The following maximum zone-centre phonon frequency without LO shift and minimum optical phonon frequency of 6 crystals of space group P-3m1 that contain silicon come from calculations I ran in SevenNet 0.13.0 with SevenNet-0. I did not calculate the mean atomic mass. It follows from the chemical formula.

```
crystal	mean atomic mass (u)	max. phonon at Γ, no LO shift (cm⁻¹)	min. optical phonon at Γ (cm⁻¹)
SnSiO4	35.13	1127.96	-248.9
Hf2SiN4	63.01	1082.60	-26.5
K2Si2Ge2O7	30.12	1018.20	57.6
Li2MgSiO4	16.28	884.20	-210.7
Ni2PtSi6	53.44	362.33	30.5
YAl2Si2	39.81	340.92	110.9
```

On the whole, the maximum zone-centre phonon frequency without LO shift falls as the minimum optical phonon frequency rises, though not for every pair. Hf2SiN4 goes against this. Its minimum optical phonon frequency is higher than that of Li2MgSiO4 (-26.5 cm⁻¹ against -210.7 cm⁻¹), yet its maximum zone-centre phonon frequency without LO shift is higher (1082.60 cm⁻¹ against 884.20 cm⁻¹). At the top end of minimum optical phonon frequency is YAl2Si2 with 110.9 cm⁻¹. At the bottom end is SnSiO4 with -248.9 cm⁻¹.

I report imaginary phonon frequencies with a minus sign in the table. A structure with such a mode is not stable in this form.